For 10 films with (010) faces that contain nitrogen, the electron affinity and minimum direct gap were calculated with PBE, using Quantum ESPRESSO, and are collected in the table below.

| crystal | crystal structure | film | electron affinity (eV) | minimum direct gap (eV) |
|---|---|---|---|---|
| AlBN2(010) | Cm | 4.1 Å | 3.56 | 1.451 |
| GaInN2(010) | Cm | 6.8 Å | 4.63 | 0.927 |
| Sc2AlN3(010) | Immm | 4.5 Å | 2.59 | 1.125 |
| Sc2BiN3(010) | Immm | 9.6 Å | 2.17 | 1.788 |
| Sc2GaN3(010) | Immm | 6.8 Å | 3.05 | 1.142 |
| HfGeN2O(010) | Cc | 12.5 Å | 2.84 | 1.696 |
| GaAlN2(010) | Cm | 4.8 Å | 3.90 | 1.556 |
| AlGa2P2N(010) | – | 7 Å, P at the surface | 3.79 | 1.818 |
| Y2Sc3N5(010) | Immm | 7.0 Å | 3.09 | 0.243 |
| YSc2AlN4(010) | C2/m | 4.8 Å | 2.88 | 0.553 |

No crystal in the table has an electron affinity above that of GaInN2(010), which is 4.63 eV, and none has one below that of Sc2BiN3(010), which is 2.17 eV. Comparing the minimum direct gap with the electron affinity, no clear pattern appears in these data. Sc2BiN3(010) and AlGa2P2N(010) almost share a minimum direct gap (1.788 eV, 1.818 eV), while their electron affinity values, 2.17 eV and 3.79 eV, lie clearly apart. Among the crystals, 5 contain scandium. Their mean electron affinity is 2.76 eV, while the other crystals have a mean of 3.74 eV.